### Point defects in crystals that contain scandium compared by density of states near the Fermi level and change in volume per atom

The table collects PBEsol results from VASP for the density of states near the Fermi level and change in volume per atom of 13 point defects in crystals that contain scandium.

| crystal | crystal structure | defect | DOS within 0.4 eV of the Fermi level (states/eV per atom) | change in volume (%) |
|---|---|---|---|---|
| ScNi5 | P6/mmm | 3.33% Mn | 1.139 | 0.65 |
| ScNi3 | Cu3Au type | 16.7% Co | 1.018 | −0.02 |
| ScTe | P6_3/mmc | 25% Cl | 0.781 | −5.12 |
| ScIr2 | cubic Laves | Gd-doped, cell of 24 atoms | 0.768 | 1.06 |
| ScNi | P4/mmm | 12.5% Pt, +3% biaxial strain in the (001) plane | 0.707 | 0.79 |
| ScCo2Si2 | I4/mmm | Pt-doped, cell of 25 atoms | 0.556 | 1.89 |
| ScAl | CsCl type | Hf-doped, cell of 32 atoms | 0.513 | −0.26 |
| ScTaB4 | Pmmm | 25% P | 0.386 | 13.58 |
| Sc2TiAgN4 | P-6m2 | 25% C | 0.367 | 1.93 |
| Sc3AlC | Pm-3m | 25% Ga | 0.356 | −0.58 |
| ScTiC2 | R-3m | 25% Hf | 0.346 | −0.10 |
| ScPd3 | Cu3Au type | Sn-doped, cell of 32 atoms | 0.295 | 1.09 |
| YSc2N3 | Fmmm | 10% Zr, −2.25% biaxial strain in the (110) plane | 0.077 | −0.01 |

- The highest density of states near the Fermi level belongs to ScNi5 with 3.33% Mn, with 1.139 states/eV per atom. At the other end, the density of states near the Fermi level of YSc2N3 with 10% Zr is lowest, with 0.077 states/eV per atom.
- We find no clear connection between the change in volume per atom and the density of states near the Fermi level of these crystals.
- Averaged over the 3 crystals that contain nickel, the density of states near the Fermi level is 0.955 states/eV per atom, compared with 0.445 states/eV per atom for the rest.